I calculated the maximum gap near the Fermi level and distance to the site's neighbours of 8 point defects in crystals that contain copper with r2SCAN in the unnamed plane-wave code, and the table below lists the results.

| crystal | crystal structure | defect | max. gap near the Fermi level (eV) | mean distance to neighbours (Å) |
|---|---|---|---|---|
| CuBC4N4 | P-43m | In-doped, cell of 40 atoms | 2.491 | 2.071 |
| LaCuO2 | R-3m | Se-doped, cell of 32 atoms | 2.486 | 2.085 |
| CuCSN | R3m | 25% Cd | 1.308 | 2.302 |
| Cu2O | Pn-3m | 3.12% Ge | 0.541 | 2.132 |
| MgCu2GeTe4 | I-42m | Cd-doped, cell of 32 atoms | 0.506 | 2.810 |
| Cu2ZnSnS4 | I-4 | Bi-doped, cell of 32 atoms | 0.417 | 2.658 |
| InCuSe2 | I-42d | 10% As | 0.402 | 2.635 |
| GaInCuAgSe4 | I-4 | Cd-doped, cell of 32 atoms | 0.212 | 2.654 |

Crystals with a larger distance to the site's neighbours mostly have a smaller maximum gap near the Fermi level, though not without exceptions. An exception I find is Cd-doped MgCu2GeTe4, whose distance to the site's neighbours (2.810 Å) is larger than that of InCuSe2 with 10% As (2.635 Å) while its maximum gap near the Fermi level (0.506 eV) is larger than that of InCuSe2 with 10% As (0.402 eV).